**Elastic constant C11, elastic constant C13 and Debye temperature of crystals of space group P-3m1: calculated values**

This table contains 10 crystals of space group P-3m1. Their elastic constant C11, elastic constant C13 and Debye temperature were computed in SevenNet 0.13.0 with SevenNet-l3i5.

\begin{tabular}{lrrr}
\hline
crystal & C11 (GPa) & C13 (GPa) & elastic Debye temperature (K) \\
\hline
BaMg2Bi2 & 44.6 & 25.28 & 137.62 \\
SrMg2Bi2 & 47.8 & 24.75 & 149.84 \\
Cr3NiPb4 & 63.2 & 53.81 & 157.20 \\
CaMg2Bi2 & 51.2 & 25.65 & 164.26 \\
Co2IrSi6 & 191.0 & 148.45 & 245.93 \\
SrCa2N2 & 114.7 & 47.62 & 349.70 \\
Ni2Pd & 275.7 & 109.79 & 367.29 \\
Ga2InBiO6 & 207.4 & 130.53 & 397.52 \\
HfMo2C3 & 495.2 & 254.71 & 527.35 \\
Sc2InN3 & 336.1 & 99.95 & 603.04 \\
\hline
\end{tabular}

A tendency is seen for the elastic constant C11 to rise with the Debye temperature: a higher Debye temperature mostly goes with a higher elastic constant C11. One exception is given by CaMg2Bi2, whose Debye temperature (164.26 K) is higher than that of Cr3NiPb4 (157.20 K) while its elastic constant C11 (51.2 GPa) is lower than that of Cr3NiPb4 (63.2 GPa).